For 7 crystals of three elements, the table gives the density and volume per atom. The calculations used RPBE as implemented in GPAW.

| crystal | structure | density (g/cm³) | volume per atom (Å³) |
|---|---|---|---|
| Al4CoRu3 | Im-3m | 7.3 | 13.441 |
| InAlN2 | R-3m | 6.5 | 10.905 |
| Mg2PbSe3 | P-3m1 | 5.6 | 24.562 |
| YAlO3 | R-3c | 5.1 | 10.654 |
| Ga2SbAs | P-4m2 | 5.0 | 27.749 |
| CdCO3 | R-3c | 4.6 | 12.511 |
| Sr3LaSi8 | R32 | 3.6 | 23.975 |

The density and the volume per atom show no clear relation in this table. Two quantities set the density: the mean atomic mass and the volume per atom. Their ratio, in u per Å³, times 1.6605 gives the density in g/cm³. At 7.3 g/cm³, the density of Al4CoRu3 is the highest in the set. The density of Sr3LaSi8 is the lowest, at 3.6 g/cm³. Measured volumes are usually slightly smaller than those from RPBE, so the calculated densities are slightly too low.